Table of band gaps for crystals that contain sulfur

The band gaps shown for these 9 crystals that contain sulfur come from AM05 calculations run in VASP 6.6.1. Before these calculations, the structures had been relaxed with PBE. No calculation is needed for the mean atomic mass, which the formula fixes.

```
crystal	structure	mean atomic mass (u)	band gap (eV)
Hg6SeS5	P3m1	120	0.00
Pb4Te2SeS	Pmm2	149	0.45
GaAgSeS	Cc	72	0.49
MnCdS2	P3m1	58	0.53
Cd6SeS5	P3m1	76	0.70
Zn4SeS3	P3m1	55	1.44
Zn6SeS5	P3m1	53	1.48
Li4Ge2Se5S	P1	50	1.65
Mg6SeS5	P3m1	32	2.70
```

Mg6SeS5 has the largest band gap in the table (2.70 eV). The smallest belongs to Hg6SeS5 (0.00 eV). Where the mean atomic mass is higher, the band gap is usually smaller. Pb4Te2SeS runs against this: its mean atomic mass is higher than that of Hg6SeS5 (149 u against 120 u), yet its band gap is larger (0.45 eV against 0.00 eV). The series Zn6SeS5 1.48 eV, Cd6SeS5 0.70 eV, Hg6SeS5 0.00 eV changes a single element down its group, and the band gap decreases throughout.